## Computed maximum atomic spin moment and mean nearest-neighbour distance for crystals of space group P4/mmm

For 9 crystals of space group P4/mmm, the maximum atomic spin moment and mean nearest-neighbour distance were calculated with PBE using VASP. The results are tabulated below.

| crystal | max. spin moment of an atom (μB) | mean nearest-neighbour distance (Å) |
|---|---|---|
| CoNi2Pd | 1.8 | 2.50 |
| Mn6Cu2CO | 3.2 | 2.11 |
| EuBi2IO4 | 6.0 | 2.47 |
| V3Cd8Pd | 2.5 | 2.98 |
| Ta4Co2WMo | 1.1 | 2.74 |
| GaFeNi2N | 2.0 | 2.05 |
| V3Hg8Pd | 2.7 | 3.00 |
| Y2VCrO6 | 2.6 | 2.06 |
| NdSn2Pb | 3.2 | 3.41 |

Across the entries, the maximum atomic spin moment and the mean nearest-neighbour distance varied without a clear pattern between them. The largest mean nearest-neighbour distance in the table belonged to NdSn2Pb (3.41 Å), the smallest to GaFeNi2N (2.05 Å).